### A computational survey of band gap, formation energy and effective electron mass in crystals of space group C2/m

The following table summarizes calculated band gap, formation energy and effective electron mass for 9 crystals of space group C2/m. The calculations employed PBEsol as implemented in SIESTA. The mean atomic mass is fixed by the chemical formula and therefore does not depend on the calculations.

\begin{tabular}{lrrrr}
\hline
crystal & band gap (eV) & mean atomic mass (u) & formation energy (eV/atom) & electron mass (mₑ) \\
\hline
Mg4ZnSe5 & 1.172 & 55.75 & -1.1357 & 0.273 \\
Mg4ZnS5 & 1.908 & 32.29 & -1.3423 & 0.338 \\
BaMg2Hg3O6 & 1.893 & 73.64 & -1.5749 & 0.405 \\
Y2ScGaN4 & 0.522 & 43.56 & -1.6047 & 0.267 \\
SiGeSn2O8 & 0.922 & 38.84 & -1.8320 & 0.205 \\
BaSrO4 & 2.547 & 48.16 & -2.0597 & 1.273 \\
Mg4ZnO5 & 3.417 & 24.26 & -2.5774 & 0.309 \\
La4SiO8 & 2.585 & 54.75 & -3.1465 & 0.632 \\
La2Si2O7 & 4.548 & 40.54 & -3.2082 & 0.638 \\
\hline
\end{tabular}

The effective electron mass ranges from 0.205 mₑ for SiGeSn2O8 to 1.273 mₑ for BaSrO4. The effective electron mass generally follows the band gap, being larger in crystals whose band gap is larger. This tendency is not without exceptions. Although Mg4ZnO5 has the larger band gap (3.417 eV against 1.893 eV for BaMg2Hg3O6), its effective electron mass of 0.309 mₑ is smaller than that of BaMg2Hg3O6, 0.405 mₑ. The mean effective electron mass is 0.577 mₑ for the 6 crystals that contain oxygen and 0.293 mₑ for all others.